Here are 9 point defects in crystals that contain zinc, each with its defect formation energy and gap between filled and empty levels as calculated using PBE in GPAW.

| crystal | crystal structure | defect | defect formation energy (eV) | gap between filled and empty levels (eV) |
|---|---|---|---|---|
| Mg3ZnO4 | P4/mmm | H interstitial, +1.6% biaxial strain in the (001) plane, cell of 33 atoms | 2.90 | 0.00 |
| ZnTe | I-4m2 | Te vacancy, −1.2% biaxial strain in the (001) plane, cell of 31 atoms | 2.00 | 1.48 |
| ZnSnP2 | P-4m2 | Zn-on-Sn antisite, cell of 32 atoms | 1.04 | 0.00 |
| MgZn2SeS2 | P3m1 | Se-on-S antisite (next to 3 Mg and 1 Zn), cell of 24 atoms | 0.46 | 1.71 |
| ZnSnAs2 | P3m1 | Zn interstitial, cell of 37 atoms | 0.83 | 0.00 |
| ZnH2O2 | – | O vacancy, sheet, cell of 34 atoms | 3.32 | 2.40 |
| MgZn5O6 | P31m | Mg-on-Zn antisite (site 2 of 2), cell of 36 atoms | −2.41 | 1.24 |
| MgZnTe2 | Pmn2_1 | Zn-on-Te antisite (next to 3 Mg and 1 Zn), cell of 32 atoms | 3.60 | 0.70 |
| Zn3HgTe4 | P3m1 | Te-on-Zn antisite (site 1 of 3), cell of 32 atoms | 2.47 | 0.22 |

There is no obvious pattern linking the gap between filled and empty levels to the defect formation energy in this set. Those 3 crystals that contain tellurium come out at 2.69 eV for the mean defect formation energy, and the remaining crystals at 1.02 eV.